For 8 crystals of space group R32 that contain gold, the density, volume per atom and lattice parameter c were calculated with MACE at the MACE-MPA-0 level. The results are given in the table. The mean atomic mass is not a result of the calculations but follows directly from the chemical formula.

```json
[
  {"crystal": "Au5Pd", "mean atomic mass (u)": 182, "density (g/cm³)": 17.15, "volume per atom (Å³)": 17.606, "c (Å)": 14.465},
  {"crystal": "AgAu5", "mean atomic mass (u)": 182, "density (g/cm³)": 16.74, "volume per atom (Å³)": 18.061, "c (Å)": 14.500},
  {"crystal": "Au5Sn", "mean atomic mass (u)": 184, "density (g/cm³)": 16.07, "volume per atom (Å³)": 19.008, "c (Å)": 14.635},
  {"crystal": "Ba2Au3Bi3O8", "mean atomic mass (u)": 101, "density (g/cm³)": 9.45, "volume per atom (Å³)": 17.788, "c (Å)": 11.406},
  {"crystal": "Ba2Au3Sb3O8", "mean atomic mass (u)": 85, "density (g/cm³)": 8.33, "volume per atom (Å³)": 16.933, "c (Å)": 11.267},
  {"crystal": "YAuO3", "mean atomic mass (u)": 67, "density (g/cm³)": 7.70, "volume per atom (Å³)": 14.400, "c (Å)": 16.029},
  {"crystal": "Ba2Sc3Au3O8", "mean atomic mass (u)": 71, "density (g/cm³)": 7.23, "volume per atom (Å³)": 16.204, "c (Å)": 11.181},
  {"crystal": "Mg5Au", "mean atomic mass (u)": 53, "density (g/cm³)": 4.32, "volume per atom (Å³)": 20.403, "c (Å)": 14.984}
]
```

Of all entries, Au5Pd has the highest density and Mg5Au the lowest, with 17.15 g/cm³ and 4.32 g/cm³ respectively. A higher density is, in most cases, accompanied by a higher mean atomic mass. Not every pair fits. For Au5Pd the density is 17.15 g/cm³ and the mean atomic mass is 182 u. For Au5Sn they are 16.07 g/cm³ and 184 u. The mean atomic mass of Au5Pd is lower, although its density is higher. Heavier atoms and a lower density are both found for Au5Sn relative to Au5Pd. The explanation lies in the room the atoms take up: a volume per atom of 19.008 Å³ is obtained for Au5Sn, compared with 17.606 Å³ for Au5Pd. With density given by mean atomic mass over volume per atom, the volume difference determines the order. The 4 crystals that contain oxygen have a mean density of 8.18 g/cm³, while the mean for the others is 13.57 g/cm³.

Such calculations leave open whether all of these crystals can be produced, and some of them exist only on paper.